For 15 films with (010) faces that contain sulfur, the electron affinity, minimum direct gap, ionisation energy and surface energy were obtained from PBEsol calculations carried out in GPAW, and the results are compiled below.

\begin{tabular}{lrrrrrr}
\hline
crystal & crystal structure & film & electron affinity (eV) & minimum direct gap (eV) & ionisation energy (eV) & surface energy (J/m²) \\
\hline
CsSO2F(010) & Pnma & 9.5 Å & 2.3 & 4.04 & 6.31 & 0.2 \\
BaSeS(010) & Cc & 9.6 Å & 3.0 & 1.37 & 4.36 & 0.6 \\
YS2(010) & C2/m & 6.4 Å & 3.1 & 1.61 & 4.67 & 0.8 \\
Zn2SeS(010) & Cm & 3.9 Å & 3.2 & 2.94 & 6.15 & 0.4 \\
MgZn3SeS3(010) & Cm & 3.9 Å & 3.2 & 3.11 & 6.33 & 0.4 \\
GeSnS2(010) & Cm & 3.9 Å & 3.8 & 1.50 & 4.90 & 0.2 \\
InBiS3(010) & P2\_1/m & 3.9 Å & 3.8 & 2.21 & 5.92 & 0.3 \\
Ge3Sn3Te3SeS2(010) & Cm & 12.4 Å & 4.1 & 0.75 & 4.72 & 0.3 \\
Ge2SeS(010) & Cm & 7.7 Å & 4.1 & 0.89 & 4.90 & 0.3 \\
Zn2SO(010) & Cm & 10.4 Å & 4.2 & 1.93 & 6.17 & 0.5 \\
Zn2CdHgS4(010) & Cm & 9.9 Å & 4.3 & 1.61 & 5.88 & 0.3 \\
InCuSeS(010) & Cc & 8.0 Å & 4.4 & 0.72 & 5.11 & 0.4 \\
AgBi2S3Br(010) & P2\_1/m & 6.0 Å & 4.7 & 1.09 & 5.66 & 0.5 \\
GaInS3(010) & Cc & 10.0 Å & 5.1 & 0.56 & 5.64 & 0.6 \\
ZrHfS4(010) & P2\_1/c & 9.4 Å & 5.6 & 0.74 & 6.38 & 0.6 \\
\hline
\end{tabular}

Crystals with a larger minimum direct gap tend to show a smaller electron affinity. One counterexample is found in InBiS3(010), whose minimum direct gap is larger than that of BaSeS(010) (2.21 eV against 1.37 eV) while its electron affinity is larger (3.8 eV against 3.0 eV). Among the crystals listed, ZrHfS4(010) exhibits the largest electron affinity, at 5.6 eV, while CsSO2F(010) exhibits the smallest, at 2.3 eV. A close match in minimum direct gap between Ge3Sn3Te3SeS2(010) (0.75 eV) and ZrHfS4(010) (0.74 eV) is not reflected in the electron affinity, which amounts to 4.1 eV and 5.6 eV, respectively.